# Table of Poisson's ratio, elastic constant C12, transverse speed of sound and elastic constant C33 for crystals that contain carbon

All 14 crystals that contain carbon in the table were run through the unnamed code with PBEsol to obtain their Poisson's ratio, elastic constant C12, transverse speed of sound and elastic constant C33. Caveat: calculations of this kind say nothing about whether each of these crystals can be made. Some exist only on paper.

```
crystal           Poisson's ratio  C12 (GPa)  transverse speed of sound (km/s)  C33 (GPa)
HfVWC3 (P3m1)               0.241     147.85                             4.037        510
Ta3VCN3 (P3m1)              0.230     206.48                             4.132        834
Nb2WCN2 (P3m1)              0.228     237.93                             4.679        823
TaNb2CN2 (P3m1)             0.237     207.24                             4.476        826
Nb2W2C3 (I4/mmm)            0.260     131.61                             3.834        592
Ti4CN2 (I4/mmm)             0.261     159.53                             5.174        436
TiWC (P3m1)                 0.291     171.05                             3.376        485
Nb2Si2CN (P4mm)             0.263     171.95                             4.554        339
WGeC2 (P3m1)                0.300     124.45                             3.184        452
Nb2Mo2CN3 (P3m1)            0.226     207.12                             5.204        794
YMnC (P4/nmm)               0.298      88.03                             2.937        137
Hf2CO (R-3m)                0.271     148.20                             3.017        345
NbAlC2 (P3m1)               0.335     201.14                             3.806        239
ZrHfSiC (P4/mmm)            0.254     141.03                             3.393        357
```

- As a rule, though with exceptions, the Poisson's ratio is lower in crystals whose elastic constant C33 is higher.
- Not every pair follows the tendency. The elastic constant C33 of WGeC2 is higher than that of Nb2Si2CN (452 GPa versus 339 GPa), while its Poisson's ratio of 0.300 is higher than the 0.263 of Nb2Si2CN.
- Of all entries, NbAlC2 comes out with the highest Poisson's ratio (0.335) and Nb2Mo2CN3 with the lowest Poisson's ratio (0.226).
- The 6 crystals that contain nitrogen have a mean Poisson's ratio of 0.241, against 0.281 for the rest.